Reading a table of crystals that contain antimony: volume per atom, shear modulus and elastic constant C44

We begin with a table of 11 crystals that contain antimony, giving the volume per atom, shear modulus and elastic constant C44 of each as calculated with PET-OMat-S in the program UPET.

<table>
<tr><th>crystal</th><th>volume per atom (Å³)</th><th>shear modulus (GPa)</th><th>C44 (GPa)</th></tr>
<tr><td>Mn3In2Co6Sb (P-3m1)</td><td>13.364</td><td>75.09</td><td>65</td></tr>
<tr><td>VRuSb (half-Heusler)</td><td>18.381</td><td>38.08</td><td>34</td></tr>
<tr><td>Nb3Sb (Pm-3n)</td><td>18.810</td><td>52.69</td><td>47</td></tr>
<tr><td>InBSbP (R3m)</td><td>22.290</td><td>42.04</td><td>34</td></tr>
<tr><td>Hf2AgSb3 (P-4m2)</td><td>22.993</td><td>35.82</td><td>30</td></tr>
<tr><td>NaNi4Sb12 (Im-3)</td><td>23.544</td><td>29.55</td><td>23</td></tr>
<tr><td>CaMnSb2 (I4/mmm)</td><td>25.118</td><td>19.31</td><td>14</td></tr>
<tr><td>CaAuSb (P6_3mc)</td><td>25.451</td><td>24.02</td><td>26</td></tr>
<tr><td>Ga5Sb2As2P (R3m)</td><td>25.663</td><td>33.28</td><td>30</td></tr>
<tr><td>LaCeSb2Te2 (P4mm)</td><td>30.589</td><td>31.90</td><td>28</td></tr>
<tr><td>AlGa2InSb4 (P-4m2)</td><td>31.644</td><td>24.08</td><td>32</td></tr>
</table>

Looking down the shear modulus column, the values run from 19.31 GPa for CaMnSb2 up to 75.09 GPa for Mn3In2Co6Sb. Crystals with a higher elastic constant C44 tend, on the whole, to have a higher shear modulus as well. This does not hold for every pair. Although the elastic constant C44 of AlGa2InSb4 (32 GPa) is higher than that of LaCeSb2Te2 (28 GPa), the shear modulus of AlGa2InSb4 is lower: 24.08 GPa against 31.90 GPa. Taking the 3 crystals that contain indium on their own, we find a mean shear modulus of 47.07 GPa. For the remainder the mean is 33.08 GPa.